For 10 crystals that contain sulfur, we calculated the volume per atom and density with PBE+D3(BJ) in VASP, and the results are collected below. The mean atomic mass is not a calculated result. It follows directly from the chemical formula.

```
crystal     structure  volume per atom (Å³)  density (g/cm³)  mean atomic mass (u)
In4Se3S        Pmn2_1                  28.8             5.26                    91
SnS2             I4/m                  26.6             3.81                    61
ZrTaTe3S           Pm                  25.3             7.50                   115
Sb8SeS11           Pm                  23.7             4.93                    70
Hf2Pt2Se7S       P3m1                  22.2             8.31                   111
HfTiSe2S2        P3m1                  21.1             5.87                    75
Mo3SnS8          Imm2                  18.5             4.95                    55
NbMo3Se2S6       P3m1                  18.1             5.58                    61
Nb3ReS8           R3m                  17.9             5.58                    60
LiBS2             R3m                  14.6             2.32                    20
```

In4Se3S has the largest volume per atom in the table, at 28.8 Å³, while LiBS2 has the smallest volume per atom, at 14.6 Å³. The volume per atom and the mean atomic mass go roughly together in this table, in that a larger volume per atom usually comes with a higher mean atomic mass. Comparing SnS2 and Hf2Pt2Se7S shows an exception. The volume per atom is larger for SnS2 (26.6 Å³) than for Hf2Pt2Se7S (22.2 Å³). The mean atomic mass, however, is lower for SnS2 (61 u) than for Hf2Pt2Se7S (111 u).